**Calculated formation energy and mean nearest-neighbour distance for crystals of space group I-4m2**

For 7 crystals of space group I-4m2 I calculated the formation energy and mean nearest-neighbour distance with PET-OMAD-S, using UPET, and collected the results below. Mean atomic mass comes from the formula alone, not from the calculations.

| crystal | mean atomic mass (u) | formation energy (eV/atom) | mean nearest-neighbour distance (Å) |
|---|---|---|---|
| Ga5SbN4 | 53 | -0.3326 | 2.058 |
| Ga5SbAs4 | 77 | -0.2603 | 2.479 |
| SnBiSbS4 | 83 | -0.2989 | 2.747 |
| GaIn2SbAs2 | 95 | -0.1522 | 2.600 |
| Cd3Te2S | 104 | -0.4357 | 2.682 |
| AlIn2Bi2P | 118 | 0.0288 | 2.668 |
| GeSb2Te4 | 118 | -0.0074 | 2.959 |

The mean nearest-neighbour distance runs from 2.058 Å for Ga5SbN4 up to 2.959 Å for GeSb2Te4. On the whole, mean nearest-neighbour distance goes up with mean atomic mass: where the mean atomic mass is higher, the mean nearest-neighbour distance tends to be larger too. This does not hold for AlIn2Bi2P and SnBiSbS4, though: the mean atomic mass of AlIn2Bi2P is higher (118 u compared with 83 u), yet its mean nearest-neighbour distance is smaller than that of SnBiSbS4 (2.668 Å compared with 2.747 Å).